**Formation energy, volume per atom and density for crystals of space group P-62m that contain copper**

The table lists 9 crystals of space group P-62m that contain copper with their formation energy, volume per atom and density, calculated with MACE-MPA-0 in MACE. Mean atomic masses are taken from the formulas, not from the calculations.

| crystal | formation energy (eV/atom) | volume per atom (Å³) | mean atomic mass (u) | density (g/cm³) |
|---|---|---|---|---|
| Cu2Si | -0.01 | 12.329 | 52 | 6.967 |
| MnCuP | -0.18 | 12.565 | 50 | 6.584 |
| InCu5 | 0.01 | 13.623 | 72 | 8.788 |
| Zr3Al3NiCu2 | -0.53 | 16.430 | 60 | 6.069 |
| Zr3Al3Cu2Rh | -0.60 | 17.174 | 65 | 6.281 |
| Zr3Al3Cu2Pd | -0.55 | 17.223 | 65 | 6.300 |
| Zr3Al3Cu2Pt | -0.65 | 17.268 | 75 | 7.231 |
| Sc3CuSe2S3 | -1.19 | 30.000 | 50 | 2.783 |
| Sc3CuTe2S3 | -1.02 | 33.200 | 61 | 3.055 |

A tendency is seen for the volume per atom to be smaller in crystals whose formation energy is higher. An exception is InCu5: its formation energy is higher than that of Cu2Si (0.01 eV/atom against -0.01 eV/atom), yet its volume per atom is larger (13.623 Å³ against 12.329 Å³). Formation energy: maximum for InCu5 (0.01 eV/atom), minimum for Sc3CuSe2S3 (-1.19 eV/atom).